Lithium interstitials: defect formation energy, maximum gap near the Fermi level and maximum shift of a host atom

Below are r2SCAN results for 15 lithium interstitials. The calculations were run in the unnamed code and give the defect formation energy, maximum gap near the Fermi level and maximum shift of a host atom of each crystal.

| crystal | crystal structure | defect | defect formation energy (eV) | max. gap near the Fermi level (eV) | max. shift of a host atom (Å) |
|---|---|---|---|---|---|
| BeCdGe2As4 | I-4 | Li interstitial, cell of 33 atoms | -0.016 | 0.466 | 0.14 |
| Zn4CdTeSe4 | R3m | Li interstitial, cell of 31 atoms | 0.220 | 0.521 | 0.21 |
| Al2Ga5Sb7 | Imm2 | Li interstitial, cell of 29 atoms | 0.169 | 0.758 | 0.13 |
| ZnO | P4_2/mnm | Li interstitial, +3% biaxial strain in the (001) plane, cell of 33 atoms | -0.523 | 1.010 | 0.29 |
| Cd5Se4S | Imm2 | Li interstitial, cell of 31 atoms | -0.325 | 1.095 | 0.14 |
| Ba2MgP2 | Ibam | Li interstitial, cell of 31 atoms | 0.635 | 1.179 | 0.34 |
| GaInCdSe4 | I-4 | Li interstitial, cell of 36 atoms | -0.792 | 1.650 | 0.16 |
| Na2LiRh3O6 | C2/m | Li interstitial, cell of 37 atoms | 1.048 | 1.704 | 1.03 |
| Ga3AsP2 | Cm | Li interstitial, cell of 37 atoms | 0.679 | 1.729 | 0.07 |
| GeSnO4 | Cmmm | Li interstitial, cell of 25 atoms | -0.002 | 1.970 | 0.20 |
| SiGeSn2O8 | Cmm2 | Li interstitial, cell of 25 atoms | 0.185 | 2.532 | 0.14 |
| Ga2O3 | R-3c | Li interstitial, cell of 41 atoms | 1.222 | 3.541 | 0.27 |
| Si2GeO6 | C2 | Li interstitial, cell of 37 atoms | 0.322 | 3.795 | 0.59 |
| Ba2LaTaO6 | R-3 | Li interstitial, cell of 31 atoms | 1.922 | 4.250 | 0.53 |
| ZrO2 | P4_2/nmc | Li interstitial, cell of 49 atoms | 1.753 | 4.515 | 0.17 |

The maximum gap near the Fermi level of the Li interstitial in ZrO2 is the largest in this set, at 4.515 eV. At the other end, the Li interstitial in BeCdGe2As4 has a maximum gap near the Fermi level of 0.466 eV. There is a tendency for defect formation energy and maximum gap near the Fermi level to move in the same direction. Crystals with a higher defect formation energy mostly show a larger maximum gap near the Fermi level. The trend does not hold for the Li interstitial in Zn4CdTeSe4 and the Li interstitial in GaInCdSe4. The Li interstitial in Zn4CdTeSe4 has a higher defect formation energy than the Li interstitial in GaInCdSe4 (0.220 eV and -0.792 eV). Its maximum gap near the Fermi level of 0.521 eV is still smaller than the 1.650 eV of the Li interstitial in GaInCdSe4. 8 crystals in the table contain oxygen. Their mean maximum gap near the Fermi level is 2.915 eV. The remaining crystals average 1.057 eV.

Defect energies are given for neutral defects. The reference for exchanged atoms is the pure elements.